Each row gives one of 15 crystals of space group C2/m that contain oxygen, with the mean nearest-neighbour distance and band gap calculated with r2SCAN+rVV10 in the unnamed plane-wave code.

```
crystal,mean nearest-neighbour distance (Å),band gap (eV)
SrW2O6,1.9644,1.6
Sr2Sb2S3O2,2.3212,1.3
LiGaCo2O4,1.9199,0.0
LiNbO3,1.9736,3.9
Mg4ZrHfO8,2.0285,4.6
NbAlO4,1.8556,4.0
Lu2Pb2O7,2.0728,1.6
Ti3Pb2O8,1.9963,1.9
Li2TaNbO6,1.9779,4.1
Li2Nb4O11,1.8359,3.1
Mn2As2O7,1.7600,1.1
NbGaO4,1.8805,4.0
H4C9N2O,1.2020,1.7
V2Cd2O7,1.7992,2.8
Na2Nb4O11,1.8921,3.2
```

Mg4ZrHfO8 has the largest band gap in the table (4.6 eV). The smallest belongs to LiGaCo2O4 (0.0 eV). In this table, the band gap and the mean nearest-neighbour distance show no clear relation. Averaged over the 6 crystals that contain niobium, the band gap is 3.7 eV, against 1.8 eV for the rest. The calculations do not establish that each of these crystals can be made, and some exist only on paper.